## Crystals that contain zirconium: maximum zone-centre phonon frequency without LO shift and volume per atom

The maximum zone-centre phonon frequency without LO shift and volume per atom of 10 crystals that contain zirconium are given in the table below. None of these values is measured: each was calculated with PBE in the unnamed code.

<table>
<tr><th>crystal</th><th>structure</th><th>max. phonon at Γ, no LO shift (cm⁻¹)</th><th>volume per atom (Å³)</th></tr>
<tr><td>BaZrS3</td><td>P6_3/mmc</td><td>359.6</td><td>25.86</td></tr>
<tr><td>ZrTiSi2Ge2</td><td>F222</td><td>371.2</td><td>16.39</td></tr>
<tr><td>ZrC</td><td>R3m</td><td>629.6</td><td>16.34</td></tr>
<tr><td>PbZrO3</td><td>cubic perovskite</td><td>515.5</td><td>14.67</td></tr>
<tr><td>SrZr3Pb2O9</td><td>P4/mmm</td><td>732.0</td><td>14.62</td></tr>
<tr><td>ZrTiSn2O6</td><td>Pmm2</td><td>785.5</td><td>14.46</td></tr>
<tr><td>ZrSnPb2O6</td><td>Fm-3m</td><td>779.8</td><td>14.32</td></tr>
<tr><td>NaScZr2O6</td><td>Amm2</td><td>777.2</td><td>14.26</td></tr>
<tr><td>Zr2HfSiO8</td><td>Pmm2</td><td>704.5</td><td>11.00</td></tr>
<tr><td>ZrHfSi2O8</td><td>Pmmm</td><td>904.4</td><td>10.75</td></tr>
</table>

Of the crystals in the table, BaZrS3 has the largest volume per atom (25.86 Å³) and ZrHfSi2O8 has the smallest volume per atom (10.75 Å³). There is a general tendency for the volume per atom to be smaller where the maximum zone-centre phonon frequency without LO shift is higher. ZrTiSn2O6 goes against this. Its maximum zone-centre phonon frequency without LO shift is higher than that of Zr2HfSiO8 (785.5 cm⁻¹ against 704.5 cm⁻¹), yet its volume per atom is larger (14.46 Å³ against 11.00 Å³). For the 7 crystals that contain oxygen, the average volume per atom comes to 13.44 Å³, against 19.53 Å³ for the remaining crystals.